What follows are 8 crystals of space group P-4m2 with their maximum zone-centre phonon frequency without LO shift, density and lattice parameter c. Every value comes from our own PBE+D3 calculations in VASP 6.6.1.

\begin{tabular}{lrrr}
\hline
crystal & max. phonon at Γ, no LO shift (cm⁻¹) & density (g/cm³) & c (Å) \\
\hline
Hg2TeS & 210.0 & 7.69 & 6.1960 \\
Cd2TeS & 233.9 & 5.36 & 6.1597 \\
Zn2TeS & 264.4 & 5.08 & 5.7173 \\
In2AsP & 290.0 & 5.09 & 6.0249 \\
SiGeSn2 & 317.5 & 4.89 & 6.1136 \\
GaAlAs2 & 364.8 & 4.41 & 5.6976 \\
Al2SbP & 381.1 & 3.47 & 5.8383 \\
GaAlP2 & 432.9 & 3.21 & 5.4687 \\
\hline
\end{tabular}

The density and the maximum zone-centre phonon frequency without LO shift mostly move in opposite directions here, with a few crystals out of step. An exception to watch for is In2AsP. Its density of 5.09 g/cm³ is above the 5.08 g/cm³ of Zn2TeS, and still its maximum zone-centre phonon frequency without LO shift (290.0 cm⁻¹) is higher than that of Zn2TeS (264.4 cm⁻¹).